We computed bulk modulus, density of states at the Fermi level and shear modulus with PBE in the unnamed plane-wave code for 7 crystals that contain copper, and the table gives the results.

```
crystal,structure,bulk modulus (GPa),DOS at the Fermi level (states/eV per atom),shear modulus (GPa)
Al2CuAg,P2/m,98.07,0.32,29.1
Cu6PtAs,Fm-3m,143.93,0.38,43.0
CuAgPd2,C2/m,140.18,0.52,47.2
Cu6PdPt,Fm-3m,158.96,0.41,51.1
NiCu6Pt,Fm-3m,161.50,0.51,52.4
Ti2CuAg,P4mm,122.64,0.62,54.6
NiCu2Pt,C2/m,183.86,0.59,69.4
```

There is a clear tendency in the table for a higher density of states at the Fermi level to come with a higher shear modulus. Look at CuAgPd2 and Cu6PdPt to see that the rule is not strict: CuAgPd2 has a higher density of states at the Fermi level (0.52 states/eV per atom against 0.41 states/eV per atom), but a lower shear modulus (47.2 GPa against 51.1 GPa). For the density of states at the Fermi level, the extremes are Ti2CuAg (0.62 states/eV per atom) and Al2CuAg (0.32 states/eV per atom).